A table of density of states near the Fermi level and net spin moment per atom for crystals that contain bismuth

Using SIESTA with PBE, I calculated the density of states near the Fermi level and net spin moment per atom of 12 crystals that contain bismuth, and these are the values.

```
crystal                    DOS within 0.2 eV of the Fermi level (states/eV per atom)  net moment per atom (μB)
FeRu2Bi (Heusler)                                                              0.728                     1.141
BiFeO3 (R3c)                                                                   0.550                     0.810
MnBiO3 (R3m)                                                                   0.132                     0.800
Fe2BiP (P-6m2)                                                                 1.261                     0.602
VBiO3 (R3m)                                                                    0.582                     0.399
FeRuBi2O6 (R3)                                                                 0.661                     0.390
BaSrFeBiSe6 (F-43m)                                                            0.868                     0.369
RuBiO3 (cubic perovskite)                                                      0.731                     0.212
LaRu2BiO6 (R3)                                                                 0.618                     0.194
RuBiO3 (R3m)                                                                   0.616                     0.106
TiBiO3 (cubic perovskite)                                                      0.487                     0.028
TiFe2BiO6 (R3)                                                                 0.785                     0.016
```

There is no clear pattern connecting the net spin moment per atom with the density of states near the Fermi level in these data. Fe2BiP has the highest density of states near the Fermi level in the table (1.261 states/eV per atom), and MnBiO3 has the lowest density of states near the Fermi level (0.132 states/eV per atom). Averaged over the 9 crystals that contain oxygen, the density of states near the Fermi level is 0.574 states/eV per atom, against 0.952 states/eV per atom for the rest.